Calculated band gaps of crystals of space group Cm

The entries of the following table give the band gaps of 11 crystals of space group Cm, as computed with BEEF-vdW in VASP. All structures entering these calculations had previously been relaxed with HSE06. The mean atomic mass listed in the table is obtained from the formula, not from the calculations.

```
crystal,mean atomic mass (u),band gap (eV)
Ag2HgSiTeSe2O,93.24,0.238
Ag2HgSiTe2SeO,99.32,0.398
Na4TiZn2SnSe6S2,57.95,0.761
SiGe3C4,36.75,2.192
Si3GeC4,25.62,2.243
Ag2HgSiTe3O,105.40,0.358
Mg2Cd3Te3Se2,92.66,1.143
Na2TiZnSe3S,53.52,0.679
Na2ZnSnSe3S,62.38,0.466
GeSiC2,31.18,2.343
Ag2HgSiSe3O,87.17,0.314
```

The band gap ranges from 0.238 eV for Ag2HgSiTeSe2O to 2.343 eV for GeSiC2. The band gap and the mean atomic mass broadly move in opposite directions. Where the band gap is larger, the mean atomic mass is usually lower. A counterexample is provided by Ag2HgSiTe2SeO, whose band gap of 0.398 eV is larger than the 0.314 eV of Ag2HgSiSe3O, while its mean atomic mass of 99.32 u is higher than that of Ag2HgSiSe3O, which is 87.17 u. Separating the table into the 3 crystals that contain germanium and the rest gives mean values of the band gap of 2.259 eV and 0.545 eV respectively. These calculations do not settle whether every crystal listed can be made, and some of them have so far existed only on paper.